**Computed surface energy and band gap for a set of films that contain aluminium**

The following table gathers calculated values of the surface energy and band gap for 8 films that contain aluminium. All of them come from LDA calculations carried out in GPAW.

| crystal | crystal structure | film | surface energy (J/m²) | band gap (eV) |
|---|---|---|---|---|
| AlAgTe2(110) | I-42d | 13.2 Å | 0.42 | 1.387 |
| Al2In2As3P(010) | Cm | 8.2 Å | 0.73 | 1.160 |
| AlIn3As4(010) | Cm | 6.3 Å | 0.73 | 0.296 |
| AlP(110) | zinc blende | 7.7 Å | 1.08 | 1.295 |
| Al6CuIrMo(100) | I4mm | 8.0 Å | 1.53 | 0.000 |
| Al2Ru(110) | antifluorite | 12.2 Å | 1.72 | 0.000 |
| AlRu(110) | CsCl type | 10.5 Å | 2.61 | 0.000 |
| NbAlN2(11-20) | P-3m1 | 5.8 Å | 2.74 | 0.000 |

As a rule, crystals with a higher surface energy tend to have a smaller band gap, though the tendency is not strict. Compare AlP(110) with AlIn3As4(010). Although AlP(110) has the higher surface energy (1.08 J/m² versus 0.73 J/m²), its band gap of 1.295 eV is larger than that of AlIn3As4(010), which is 0.296 eV. The surface energy is highest for NbAlN2(11-20) (2.74 J/m²) and lowest for AlAgTe2(110) (0.42 J/m²).